Notes on distance to the site's neighbours and substitution energy in point defects in crystals that contain molybdenum

Calculated distance to the site's neighbours and substitution energy for 10 point defects in crystals that contain molybdenum (PET-OMat-S, UPET 0.3.1).

```
crystal    crystal structure                             defect  mean distance to neighbours (Å)  substitution energy (eV)
W2MoSi6                 C222          V-doped, cell of 36 atoms                            2.592                    -0.855
NbW2Mo2C5               P3m1         Ti-doped, cell of 40 atoms                            2.233                     0.024
TaWMo                   I4mm         Ti-doped, cell of 27 atoms                            2.967                     0.037
W3MoSi8                 Pmmm         Al-doped, cell of 24 atoms                            2.648                     0.179
NbAl10Mo                 R-3         Si-doped, cell of 48 atoms                            2.802                     0.381
Al5Mo                 P6_322         In-doped, cell of 36 atoms                            2.851                     1.262
WMoTe4                     –  Sb-doped, sheet, cell of 36 atoms                            3.151                     2.118
Mo3B2                 P4/mbm         Ga-doped, cell of 30 atoms                            2.155                     2.199
Ta2W2Mo                  R3m         Ag-doped, cell of 35 atoms                            2.830                     2.374
CrMoN2              P6_3/mmc         Sn-doped, cell of 32 atoms                            2.301                     4.511
```

- Sn-doped CrMoN2 has the highest substitution energy, at 4.511 eV. V-doped W2MoSi6 has the lowest, at -0.855 eV.
- The distance to the site's neighbours does not follow the substitution energy in any obvious way across these crystals.
- Taking only the 6 crystals that contain tungsten gives a mean substitution energy of 0.646 eV. All other entries give 2.088 eV.